Ionisation energy, minimum direct gap and electron affinity of films that contain silicon

For this part of the report, 9 films that contain silicon were calculated with r2SCAN in GPAW, and their ionisation energy, minimum direct gap and electron affinity are given in the table. The atomic positions and cell shapes came from an earlier relaxation with PBE.

```
crystal          crystal structure                    film  ionisation energy (eV)  minimum direct gap (eV)  electron affinity (eV)
LiSi2N3(110)                     –  9 Å, Li at the surface                     5.7                    4.407                    1.56
LiAgSi4N6(110)                   –  9 Å, Ag at the surface                     4.8                    3.132                    2.48
SiGe(11-20)               wurtzite         7.9 Å, H-capped                     5.0                    2.356                    2.99
SiSe2(110)                   I-42d                  10.0 Å                     6.5                    2.249                    4.21
Si2Sn(11-20)                 P-3m1         4.1 Å, H-capped                     5.2                    2.225                    3.02
SiC(110)               zinc blende        15.5 Å, H-capped                     5.3                    2.097                    3.18
Si3GeSn2(010)                   Cm         4.1 Å, H-capped                     5.1                    2.040                    3.09
SiGe3(11-20)                  P3m1         8.0 Å, H-capped                     4.9                    1.925                    3.24
CaAl2Si2(11-20)              P-3m1                   8.3 Å                     4.1                    1.058                    3.45
```

Crystals with a larger electron affinity tended to have a smaller minimum direct gap. The trend was broken by SiSe2(110) and Si3GeSn2(010): although the electron affinity of SiSe2(110) (4.21 eV) was larger than that of Si3GeSn2(010) (3.09 eV), its minimum direct gap (2.249 eV) was larger than that of Si3GeSn2(010) (2.040 eV). The minimum direct gap ranged from 1.058 eV for CaAl2Si2(11-20) to 4.407 eV for LiSi2N3(110).